Using the unnamed code and PBEsol, we determined the density, volume per atom and minimum direct gap of 18 crystals that contain gallium. The table summarizes these results. The mean atomic mass was not a result of the calculations but followed from the chemical formula.

| crystal | structure | density (g/cm³) | volume per atom (Å³) | minimum direct gap (eV) | mean atomic mass (u) |
|---|---|---|---|---|---|
| ScGaO3 | P6_3/mmc | 4.9 | 10.953 | 3.0 | 33 |
| Ga3AlN4 | P3m1 | 5.4 | 11.148 | 2.3 | 37 |
| Ga3AlN4 | Cm | 5.4 | 11.146 | 2.4 | 37 |
| Ga2O3 | Pna2_1 | 6.1 | 10.216 | 2.3 | 37 |
| Ga2O3 | C2/m | 5.9 | 10.560 | 2.2 | 37 |
| NbGaO4 | C2/m | 5.0 | 12.445 | 3.8 | 38 |
| NbGaO4 | Cmmm | 5.8 | 10.886 | 1.6 | 38 |
| Ga3B2P5 | R3m | 3.9 | 16.533 | 0.6 | 39 |
| Al2Ga5InN8 | P-42m | 5.6 | 11.597 | 1.8 | 39 |
| LuAl2GaO6 | Cm | 6.0 | 10.834 | 3.2 | 39 |
| Al2GaInP4 | P-4m2 | 3.5 | 21.507 | 1.6 | 45 |
| Sc2GaIn2N5 | C2/m | 6.7 | 11.406 | 1.6 | 46 |
| Ga2SiS | I-42d | 3.9 | 21.322 | 1.4 | 50 |
| Ga3InP4 | P3m1 | 4.3 | 21.373 | 0.8 | 56 |
| Ga3In2P5 | R3m | 4.4 | 22.180 | 0.8 | 59 |
| Al4GaSbAs4 | R3m | 4.2 | 23.941 | 0.6 | 60 |
| Ga2In3P5 | Imm2 | 4.6 | 23.149 | 0.9 | 64 |
| AlGaInSb3 | Cm | 5.2 | 30.633 | 0.3 | 96 |

A larger minimum direct gap was, as a rule, accompanied by a lower mean atomic mass. Against this tendency, the minimum direct gap of LuAl2GaO6 (3.2 eV) exceeded that of Ga2O3 (C2/m) (2.2 eV), while the mean atomic mass of LuAl2GaO6, at 39 u, was higher than that of Ga2O3 (C2/m), at 37 u. A second deviation was observed for Ga2SiS, whose minimum direct gap of 1.4 eV exceeded the 0.6 eV of Ga3B2P5, and whose mean atomic mass of 50 u was nonetheless higher than that of Ga3B2P5 (39 u). Of the crystals listed, NbGaO4 (C2/m) had the largest minimum direct gap (3.8 eV) and AlGaInSb3 the smallest (0.3 eV). For the 6 crystals that contain oxygen, the mean minimum direct gap came to 2.7 eV. For the remaining crystals it came to 1.3 eV.